### Formation energy and mean nearest-neighbour distance of crystals of four elements

For 12 crystals of four elements I computed formation energy and mean nearest-neighbour distance at the PET-MAD-S 1.6+D3(BJ) level in UPET. The table gives the values.

| crystal | structure | formation energy (eV/atom) | mean nearest-neighbour distance (Å) |
|---|---|---|---|
| ZnHgBiI | P3m1 | -0.16 | 2.7309 |
| AlGa3TlSb5 | R3m | -0.13 | 2.6672 |
| AlIn3Sb2P2 | C2 | -0.26 | 2.5513 |
| MgZnAsI | P3m1 | -0.67 | 2.5417 |
| Ti3Pt3SiGe2 | C222 | -0.99 | 2.5366 |
| Al2GaIn2As5 | Pm | -0.46 | 2.4823 |
| HfTiBr6Cl2 | P2 | -1.77 | 2.4414 |
| LuScInN3 | Imm2 | -1.50 | 2.2797 |
| YSc5InN7 | Cm | -1.92 | 2.2282 |
| Li2MgHgF6 | P4/mmm | -2.51 | 2.1233 |
| Hf2Si3GeN8 | Pm | -1.15 | 1.7901 |
| ZrSi4GeN8 | Pm | -1.12 | 1.7548 |

Sorting by mean nearest-neighbour distance shows a tendency: the crystals with a larger mean nearest-neighbour distance mostly have a higher formation energy. An exception is HfTiBr6Cl2: its mean nearest-neighbour distance (2.4414 Å) is larger than that of ZrSi4GeN8 (1.7548 Å), yet its formation energy (-1.77 eV/atom) is lower than that of ZrSi4GeN8 (-1.12 eV/atom). The largest value of formation energy in this set, -0.13 eV/atom, is that of AlGa3TlSb5. The smallest, -2.51 eV/atom, is that of Li2MgHgF6. I separated the 3 crystals that contain aluminium from the rest. Their mean formation energy is -0.28 eV/atom, that of the rest -1.31 eV/atom.